### Shear modulus, Poisson's ratio and minimum optical phonon frequency for a set of crystals of space group P4/nmm

We calculate the shear modulus, Poisson's ratio and minimum optical phonon frequency of 14 crystals of space group P4/nmm. We use MACE-MPA-0 and run the calculations in MACE. The table below shows the results.

| crystal | shear modulus (GPa) | Poisson's ratio | min. optical phonon at Γ (cm⁻¹) |
|---|---|---|---|
| NbMoC | 130 | 0.2991 | 125.9 |
| HfTiC2 | 190 | 0.1922 | 125.8 |
| NbWC | 132 | 0.3107 | 116.8 |
| YScN2 | 136 | 0.1946 | 104.4 |
| CrMoN | 90 | 0.3508 | 98.1 |
| ZrHfN2 | 128 | 0.2918 | 88.5 |
| ZrCoGe2 | 78 | 0.2527 | 85.8 |
| HfNiGe | 69 | 0.2993 | 77.9 |
| TaCrN | 123 | 0.3014 | 74.7 |
| YScSb | 42 | 0.2500 | 73.9 |
| Ta2Ni3 | 76 | 0.3131 | 57.8 |
| HfTaN | 62 | 0.3559 | 56.3 |
| NbAu | 35 | 0.3841 | 43.6 |
| KLaHfO4 | 39 | 0.2842 | 37.7 |

Crystals with a higher shear modulus mostly have a higher minimum optical phonon frequency as well. An exception is YScN2 against NbMoC. Its shear modulus is higher (136 GPa against 130 GPa), yet its minimum optical phonon frequency is lower (104.4 cm⁻¹ against 125.9 cm⁻¹). At the top of the shear modulus scale stands HfTiC2, with 190 GPa. At the bottom stands NbAu, with 35 GPa.